**Results for crystals of space group Pm: formation energies**

Calculations with vdW-DF-cx, run in SIESTA, provide the formation energies of the 7 crystals of space group Pm below. The formula gives the mean atomic mass directly. It is not an outcome of the calculations.

```
crystal     mean atomic mass (u)  formation energy (eV/atom)
Ni4SiGe3                      60                     −0.3302
Ti3NbSi4                      44                     −0.7707
PtWTe2Se2                    132                     −0.0899
TiPt3Si3Ge                    99                     −0.5647
Ni2IrSi2Ge                    73                     −0.3851
NiPdIr2Ge4                   105                     −0.3082
ReMoS4                        68                     −0.8344
```

The table places PtWTe2Se2 at the top in formation energy with −0.0899 eV/atom and ReMoS4 at the bottom with −0.8344 eV/atom. In most pairs of crystals, the one with the higher formation energy also has the higher mean atomic mass.

Ni4SiGe3 runs against this trend. Its formation energy is higher than that of TiPt3Si3Ge (−0.3302 eV/atom against −0.5647 eV/atom), yet its mean atomic mass is lower (60 u against 99 u). Averaged over the 3 crystals that contain nickel, the formation energy is −0.3412 eV/atom. The remaining crystals average −0.5649 eV/atom.